This entry covers 12 crystals that contain zirconium. Their volume per atom, formation energy, density of states near the Fermi level and density come from r2SCAN calculations run in VASP 6.6.1.

```
crystal	structure	volume per atom (Å³)	formation energy (eV/atom)	DOS within 0.2 eV of the Fermi level (states/eV per atom)	density (g/cm³)
ZrV4N5	Immm	9.45	-1.28	0.674	6.42
ZrV3C4	Pm-3m	10.03	-0.52	0.544	6.04
ZrTi2N3	P-3m1	10.38	-1.93	0.362	6.10
ZrTi2N3	Immm	10.46	-1.93	0.412	6.06
Zr3NbC4	Pm-3m	12.56	-0.98	0.197	6.85
Zr2Ru3MoSi3	Amm2	15.20	-0.79	0.544	8.08
ZrTa3Si4	Pm	15.71	-0.55	0.458	9.86
ZrTi2NbSi4	Pmmm	15.73	-0.47	0.522	5.18
ZrSi3Ge2C2	Amm2	16.49	0.16	0.209	4.34
ZrPt3Si2Ge2	Pm	17.05	-0.53	0.444	10.69
ZrTaSi2	P4/mmm	18.13	-0.38	0.483	7.52
Zr2InB	P6_3/mmc	19.82	-0.53	0.569	6.45
```

No clear link between the density of states near the Fermi level and the formation energy shows up in these results. Averaged over the 3 crystals that contain carbon, the density of states near the Fermi level is 0.317 states/eV per atom. For the rest it is 0.496 states/eV per atom. ZrV4N5 has the highest density of states near the Fermi level in the table, at 0.674 states/eV per atom, and Zr3NbC4 the lowest, at 0.197 states/eV per atom.